**Computed ionisation energy, mean nearest-neighbour distance and electron affinity for films with (111) faces**

Listed below are the ionisation energy, mean nearest-neighbour distance and electron affinity of 12 films with (111) faces. All values are calculated, with PBEsol as the method and VASP 6.6.1 as the program.

```
crystal,crystal structure,film,ionisation energy (eV),mean nearest-neighbour distance (Å),electron affinity (eV)
Li8Ag2O5(111),–,"13 Å, Ag at the surface",4.70,2.0121,4.6
Ge3F(111),–,"10 Å, H-capped, F at the surface",7.10,2.0966,6.9
Ge4F(111),–,"13 Å, H-capped, F at the surface",7.04,2.1683,6.9
Ge3Cl(111),–,"10 Å, H-capped, Cl at the surface",5.84,2.3034,5.6
CeO2(111),fluorite,9.3 Å,6.32,2.3126,4.4
Ge3Br(111),–,"10 Å, H-capped, Br at the surface",5.39,2.3827,5.2
SnF2(111),fluorite,10.0 Å,5.69,2.3857,2.7
EuF2(111),fluorite,6.6 Å,1.84,2.4357,1.8
PbF2(111),fluorite,13.6 Å,6.55,2.4671,2.4
Cs2TiCl6(111),Fm-3m,17.6 Å,6.59,2.6122,4.3
CaMg3Si2(111),–,"15 Å, Ca at the surface",1.87,2.7586,1.8
Li2Te(111),antifluorite,14.9 Å,4.48,2.7609,1.9
```

In general, the larger the electron affinity, the smaller the mean nearest-neighbour distance, with some exceptions. Ge4F(111) and Li8Ag2O5(111) form an exception: the larger electron affinity belongs to Ge4F(111) (6.9 eV, compared with 4.6 eV), whereas its mean nearest-neighbour distance (2.1683 Å) is larger than that of Li8Ag2O5(111) (2.0121 Å). A distinction can be drawn between the 4 crystals that contain germanium, with a mean electron affinity of 6.2 eV, and the rest, with 3.0 eV.